Using Quantum ESPRESSO 7.5 and PBEsol, we determined the formation energy, Debye temperature and Poisson's ratio of 6 crystals that contain yttrium. The table summarizes these results.

```
crystal           formation energy (eV/atom)  elastic Debye temperature (K)  Poisson's ratio
YScN2 (I4_1/amd)                      -1.926                          718.7             0.21
YScCu2 (Heusler)                      -0.229                          302.7             0.33
YZn (CsCl type)                       -0.356                          290.1             0.28
YScAlN3 (P3m1)                        -1.629                          730.6             0.25
Y3TiN4 (Pm-3m)                        -1.726                          686.8             0.20
Y2ScInN4 (P2/m)                       -1.396                          588.7             0.25
```

The highest formation energy in the table was found for YScCu2, at -0.229 eV/atom, and the lowest for YScN2, at -1.926 eV/atom. Across the table, the Poisson's ratio and the formation energy mostly increased together. Against this tendency, the Poisson's ratio of YScN2 (0.21) exceeded that of Y3TiN4 (0.20), while the formation energy of YScN2, at -1.926 eV/atom, was lower than that of Y3TiN4, at -1.726 eV/atom.